### Data set of crystals of space group C2/m that contain tellurium with density and volume per atom

With PET-OMat-S+D3(BJ) in UPET, the density and volume per atom were calculated for 11 crystals of space group C2/m that contain tellurium. The table collects the results. Unlike the other columns, the mean atomic mass was not calculated but taken from the formula.

```
crystal	density (g/cm³)	volume per atom (Å³)	mean atomic mass (u)
P2TeSeS	4.484	22.262	60
As4Te3	6.469	25.025	97
Bi4TeS5	6.918	26.974	112
ZnPTe3	5.764	27.608	96
Bi2Sb4Te3Se6	6.779	28.769	117
Bi4TeSe5	7.710	29.254	136
Bi2Sb4Te7Se2	6.915	31.315	130
Bi4AsTe4Cl	7.705	31.395	146
Bi4AsTe4Br	7.790	31.999	150
Bi4AsTe4I	7.783	33.032	155
Bi4Te3	8.541	33.850	174
```

At the top end of the density range stands Bi4Te3 with 8.541 g/cm³. The bottom end is P2TeSeS with 4.484 g/cm³. Sorting by density brings out a trend: the mean atomic mass is mostly higher where the density is higher, even if not in every case.

For Bi4TeS5 and Bi2Sb4Te3Se6 the tendency is reversed: density 6.918 g/cm³ against 6.779 g/cm³, mean atomic mass 112 u against 117 u, so Bi4TeS5 has the higher density but the lower mean atomic mass. Averaged over the 8 crystals that contain bismuth, the density is 7.518 g/cm³, against 5.572 g/cm³ for the rest.